For 11 crystals of space group P3m1 that contain carbon, the density, maximum zone-centre phonon frequency without LO shift, volume per atom and minimum optical phonon frequency were calculated with PET-OMAD-S in UPET 0.3.1. The values are given below.

| crystal | density (g/cm³) | max. phonon at Γ, no LO shift (cm⁻¹) | volume per atom (Å³) | min. optical phonon at Γ (cm⁻¹) |
|---|---|---|---|---|
| ZrHfWC3 | 11.717 | 678.43 | 11.564 | 104 |
| TaWCO | 13.082 | 755.05 | 12.464 | 73 |
| TaV2WCN3 | 11.345 | 707.65 | 9.527 | 93 |
| Ge9Sn4C3 | 5.806 | 620.42 | 20.815 | 27 |
| SiGePbC | 6.741 | 732.68 | 19.702 | 48 |
| Ta2W3C2N3 | 15.608 | 707.50 | 10.421 | 78 |
| Si5C | 2.556 | 727.27 | 16.507 | 94 |
| ZrSi7Ge4C4 | 4.422 | 753.18 | 14.701 | -27 |
| ZrSi2Ge2C | 5.192 | 723.70 | 16.240 | -33 |
| HfSi3Ge2C2 | 6.083 | 794.39 | 14.742 | -109 |
| NbMoCN | 8.539 | 703.80 | 10.447 | 209 |

The density of Ta2W3C2N3, 15.608 g/cm³, is the highest density in the table. At the other end stands Si5C with 2.556 g/cm³. A tendency is seen for the volume per atom to be smaller in crystals whose density is higher. SiGePbC and ZrSi7Ge4C4 run against this. SiGePbC has the higher density (6.741 g/cm³ against 4.422 g/cm³), but its volume per atom, 19.702 Å³, is larger than the 14.701 Å³ of ZrSi7Ge4C4. SiGePbC has the larger volume per atom but is the denser of the two, because its atoms are heavier on average: 80.0 u against 39.1 u for ZrSi7Ge4C4. Density is the mean atomic mass divided by the volume per atom, so this accounts for the difference. Mean density: 12.938 g/cm³ for the 4 crystals that contain tungsten, 5.620 g/cm³ for all others. Where a phonon frequency is given as negative in the table, an imaginary frequency is meant, and the structure cannot be taken as stable in this form.